**Crystals that contain calcium: volume per atom and band gap**

Below are the volume per atom and band gap of 16 crystals that contain calcium. They were calculated with PBE. The program was Quantum ESPRESSO. The mean atomic mass is fixed by the composition. It was not calculated.

| crystal | structure | volume per atom (Å³) | band gap (eV) | mean atomic mass (u) |
|---|---|---|---|---|
| Ba3Ca | Fm-3m | 57.3 | 0.00 | 113.0 |
| CaZrAu2Se4 | I-4m2 | 24.8 | 0.00 | 105.1 |
| CaZnCd | Ima2 | 24.0 | 0.00 | 72.6 |
| CaSi2 | P4_332 | 21.6 | 0.00 | 32.1 |
| CaZn5 | F-43m | 17.9 | 0.00 | 61.2 |
| CaCu2Si2 | I4/mmm | 16.3 | 0.00 | 44.7 |
| CaBi2O4 | Cmcm | 15.9 | 1.13 | 74.6 |
| Ca2Cu6P5 | I4/mmm | 15.3 | 0.00 | 47.4 |
| Ba2CaIrO6 | Fm-3m | 15.1 | 0.00 | 60.3 |
| Ca3Cu2Cl2O4 | I4/mmm | 14.9 | 0.00 | 34.7 |
| CaSc2Si2O8 | P-3c1 | 14.9 | 4.80 | 24.2 |
| Ca2SnPbO6 | Fm-3m | 14.3 | 0.00 | 50.2 |
| SrCaSn2O6 | I-42m | 13.3 | 1.80 | 46.1 |
| BaCaTiNbO6 | P4mm | 13.0 | 0.00 | 41.4 |
| CaLiVF6 | P-31c | 12.9 | 0.26 | 23.5 |
| Ca2TiSiO6 | Fm-3m | 10.5 | 2.44 | 25.2 |

Among these crystals, the volume per atom is largest for Ba3Ca (57.3 Å³). It is smallest for Ca2TiSiO6 (10.5 Å³). Where the volume per atom is larger, the mean atomic mass is usually higher too. CaSi2 and Ca2SnPbO6 form an exception. CaSi2 has the larger volume per atom of the two, with 21.6 Å³ against 14.3 Å³. Its mean atomic mass, however, is lower, with 32.1 u against 50.2 u. Measured band gaps are usually larger than those from PBE.